For 18 crystals of space group P2_1 that contain oxygen we have calculated the net spin moments per atom with PBE+U, using VASP, and the results are collected in the following table. One column stands apart: the mean atomic mass is fixed by the formula and is not a result of the calculations.

```
crystal,net moment per atom (μB),mean atomic mass (u)
V2CrO3F3,0.78,29
RbMnPO4,0.00,34
Sr2CrAl3O8,0.21,31
NaFeP2O7,0.00,23
Fe5O2F8,0.00,31
VOF,0.67,29
LiFeP2O7,0.00,22
CoAgAs2O7,0.18,39
Sr2MnAl3O8,0.29,31
LiMnP2O7,0.36,21
NbCrBi3O9,0.14,65
NaMnOF3,0.50,25
Sr2V2MnO9,0.21,34
BaSrV4O8,0.57,40
LiFeS2O8,0.00,21
LiVOF3,0.17,22
BaGdFe4O7,0.61,48
LiVP2O7,0.18,21
```

Between the net spin moment per atom and the mean atomic mass no clear relation can be seen in this table. Among the 6 crystals that contain vanadium, the mean net spin moment per atom is 0.43 μB. The remaining crystals have a mean of 0.19 μB.